Films that contain strontium: band gap, mean nearest-neighbour distance and surface energy

Calculations with r2SCAN in GPAW 26.7.0 gave the band gap, mean nearest-neighbour distance and surface energy of the 6 films that contain strontium listed here.

```
crystal,crystal structure,film,band gap (eV),mean nearest-neighbour distance (Å),surface energy (J/m²)
SrCaTe2(110),P4/mmm,9.7 Å,2.3,3.221,0.3
Sr2CuO4(001),I4/mmm,12.2 Å,0.0,2.097,0.6
SrTe(110),rock salt,11.9 Å,1.8,3.285,0.7
SrGe2(11-20),CdI2 type,8.4 Å,0.0,2.774,0.7
SrS(110),rock salt,16.9 Å,2.5,2.957,0.9
SrB6(110),Pm-3m,5.9 Å,0.0,1.854,2.9
```

A larger band gap generally went together with a larger mean nearest-neighbour distance. One exception was SrS(110): its band gap was larger than that of SrTe(110) (2.5 eV against 1.8 eV), yet its mean nearest-neighbour distance was smaller (2.957 Å against 3.285 Å).